Calculated density of states near the Fermi level and work function of films that contain molybdenum

For each of 16 films that contain molybdenum, the table gives the density of states near the Fermi level and work function, computed with PW91 using the VASP code. The structures used here come from an earlier relaxation with PBE, a different method from the one used for the values.

| crystal | crystal structure | film | DOS within 0.2 eV of the Fermi level (states/eV per atom) | work function (eV) |
|---|---|---|---|---|
| TiMo5(100) | P2/m | 11.0 Å | 0.93 | 3.86 |
| WMoC(11-20) | R3m | 7.5 Å | 0.74 | 4.19 |
| MoSiGe(001) | Cmcm | 11.6 Å | 0.57 | 4.25 |
| TiMoC2(10-10) | R-3m | 4.4 Å | 0.53 | 4.37 |
| WMoSi3Ge(010) | Amm2 | 4.6 Å | 0.72 | 4.40 |
| MoN(101) | – | 8 Å, Mo at the surface | 0.68 | 4.41 |
| Nb2Ni5Mo3Si5(110) | – | 10 Å, Nb at the surface | 0.99 | 4.42 |
| W3MoSi8(010) | Cmmm | 7.9 Å | 0.55 | 4.52 |
| VMoGe4(010) | P2_1/m | 6.9 Å | 0.76 | 4.55 |
| MoP(11-20) | WC type | 6.5 Å | 0.79 | 4.61 |
| TaWMo(010) | – | 14 Å, Mo at the surface | 0.65 | 4.61 |
| WMo(010) | Cmmm | 18.0 Å | 0.67 | 4.64 |
| Ta2ReW2Mo(010) | – | 14 Å, Re at the surface | 0.59 | 4.70 |
| NiMoSi(110) | – | 10 Å, Mo at the surface | 1.20 | 4.76 |
| W3Mo2(010) | Fmmm | 9.0 Å | 0.86 | 4.82 |
| WMo2N3(101) | – | 8 Å, W at the surface | 0.63 | 5.04 |

In this table, the density of states near the Fermi level does not rise or fall in any consistent way with the work function. Although WMoSi3Ge(010) and Nb2Ni5Mo3Si5(110) barely differ in work function (4.40 eV and 4.42 eV), their density of states near the Fermi level is clearly different (0.72 states/eV per atom and 0.99 states/eV per atom). WMo2N3(101) has the largest work function in the table, 5.04 eV, and TiMo5(100) the smallest work function, 3.86 eV.